## Computed electronic permittivity, shear modulus and static permittivity for crystals of space group F-43m

What follows is a table of 14 crystals of space group F-43m with their electronic permittivity, shear modulus and static permittivity, each value calculated with PBEsol in VASP.

```
crystal    electronic relative permittivity  shear modulus (GPa)  static relative permittivity
SrMgFeH6                              5.448                   23                            20
ZrSi5N8                               6.422                  137                            16
CaMgFeH6                              5.431                   51                            15
TiSi4GeN8                             6.818                  171                            15
Si7PbC8                               8.158                  154                            12
MgZnIn4O8                             4.380                   60                            10
ScAl6GaN8                             5.192                   95                             9
Mg4TiSiO8                             3.443                   94                             9
CsRbPdCl6                             3.621                    7                             6
ZnTeO4                                2.847                    7                             6
SiCO4                                 2.327                   71                             5
TiSiO4                                2.597                   26                             5
ZrSiO4                                2.317                   20                             4
HfGeO4                                2.298                   18                             4
```

The mean shear modulus is 134 GPa for the 3 crystals that contain nitrogen and 48 GPa for all the others. The shear modulus and the electronic permittivity broadly go together here, so that a higher shear modulus usually comes with a higher electronic permittivity. Not every pair fits, though. Mg4TiSiO8 has a shear modulus of 94 GPa and SrMgFeH6 one of 23 GPa, so Mg4TiSiO8 is the one with the higher shear modulus, and still its electronic permittivity of 3.443 is lower than the 5.448 of SrMgFeH6.